Each row gives mean nearest-neighbour distance, electron affinity and band gap for one of 11 sheets that contain bromine. The values come from PBE+D3(BJ) calculations in VASP.

\begin{tabular}{lrrrr}
\hline
crystal & form & mean nearest-neighbour distance (Å) & electron affinity (eV) & band gap (eV) \\
\hline
MgBr2 & 4 layers & 2.67 & 2.723 & 4.551 \\
Mg4I5Br3 & single layer & 2.78 & 2.682 & 3.705 \\
ZnCdBr4 & single layer & 2.67 & 3.718 & 3.348 \\
BiSbBr6 & 3 layers & 2.83 & 4.235 & 2.438 \\
LiCuBr2 & 2 layers & 2.48 & 3.296 & 2.163 \\
Sb2S2IBr & single layer & 2.66 & 3.838 & 1.800 \\
CdGeBr6 & single layer & 2.55 & 5.452 & 1.488 \\
GaSBr & single layer & 2.46 & 4.899 & 1.447 \\
GaAgBr4 & 2 layers & 2.59 & 4.755 & 1.255 \\
InSb2Se4Br & single layer & 2.71 & 4.396 & 1.194 \\
GaCuBr4 & 3 layers & 2.55 & 4.867 & 0.317 \\
\hline
\end{tabular}

Where the electron affinity is larger, the band gap is mostly smaller. Compare CdGeBr6 with InSb2Se4Br. The electron affinity is 5.452 eV for CdGeBr6 and 4.396 eV for InSb2Se4Br. The band gap is 1.488 eV for CdGeBr6 and 1.194 eV for InSb2Se4Br, so CdGeBr6 has the larger band gap despite its larger electron affinity.